Below are the change in volume per atom and distance to the site's neighbours of 13 point defects in crystals that contain nitrogen, all computed with PET-MAD-S 1.6 using UPET.

| crystal | crystal structure | defect | change in volume (%) | mean distance to neighbours (Å) |
|---|---|---|---|---|
| Zr2NbN3 | P-3m1 | C-doped, cell of 24 atoms | 0.4 | 2.2954 |
| HfTi2N3 | P-3m1 | F-doped, cell of 24 atoms | 1.5 | 2.3268 |
| HfTi5N6 | C2/m | Pb-doped, cell of 36 atoms | 3.7 | 2.3561 |
| Al2Ga3InN6 | P3m1 | Mg-doped, cell of 36 atoms | 1.4 | 2.0874 |
| Ga2InN3 | R3 | 8.33% O | 0.5 | 2.1268 |
| NbW2CN2 | P-6m2 | O-doped, cell of 24 atoms | 0.1 | 2.2411 |
| YSc2N3 | C2/c | 5.56% C | 0.7 | 2.3279 |
| Mg2MoN2Cl | P-6m2 | W-doped, cell of 24 atoms | 0.4 | 2.2010 |
| Sc3Al2GaN6 | Cm | 5.56% O | 0.0 | 2.0455 |
| Nb4N3 | I4/mmm | 16.7% O | 0.4 | 2.2715 |
| P3N5 | Imm2 | Sn-doped, cell of 32 atoms | 4.4 | 2.0601 |
| Ti7CN6 | R-3m | 4.76% Zr | 1.4 | 2.2255 |
| Mg2PN3 | Cmc2_1 | 12.5% As | 1.3 | 1.7808 |

Sn-doped P3N5 has the largest change in volume per atom in the table, 4.4 %, and Sc3Al2GaN6 with 5.56% O the smallest change in volume per atom, 0.0 %. In this table, distance to the site's neighbours and change in volume per atom show no clear relation. The distance to the site's neighbours of Sc3Al2GaN6 with 5.56% O and of Sn-doped P3N5 is almost equal, 2.0455 Å and 2.0601 Å, yet the change in volume per atom differs clearly, 0.0 % against 4.4 %. Mean change in volume per atom: 2.2 % for the 3 crystals that contain titanium, 1.0 % for the others.